Fermi velocities across crystals that contain bromine, computed values

For 6 crystals that contain bromine we computed the Fermi velocities with r2SCAN in GPAW 26.7.0, and the results are collected in the table. Before these calculations, the structures had already been relaxed with PBEsol. The mean atomic mass in the table is not a result of the calculations but follows directly from the formula.

```
crystal	mean atomic mass (u)	mean Fermi velocity (×10⁵ m/s)
Ga2SbBr (R-3m)	85.3	6.420
Cu2AsBr (P3m1)	70.5	5.862
Co2BrN (P3m1)	52.9	2.047
Fe2AsBr (P-6m2)	66.6	1.957
Co2BrN (P-4m2)	52.9	1.564
KTiPBr (R3m)	49.5	1.022
```

There is a tendency in the table: a higher Fermi velocity mostly comes with a higher mean atomic mass. An example that breaks the trend is Co2BrN (P3m1), which has a higher Fermi velocity than Fe2AsBr (2.047 ×10⁵ m/s and 1.957 ×10⁵ m/s) but a mean atomic mass that is lower (52.9 u and 66.6 u). Among these crystals, KTiPBr has the lowest Fermi velocity, 1.022 ×10⁵ m/s, while Ga2SbBr has the highest Fermi velocity, 6.420 ×10⁵ m/s.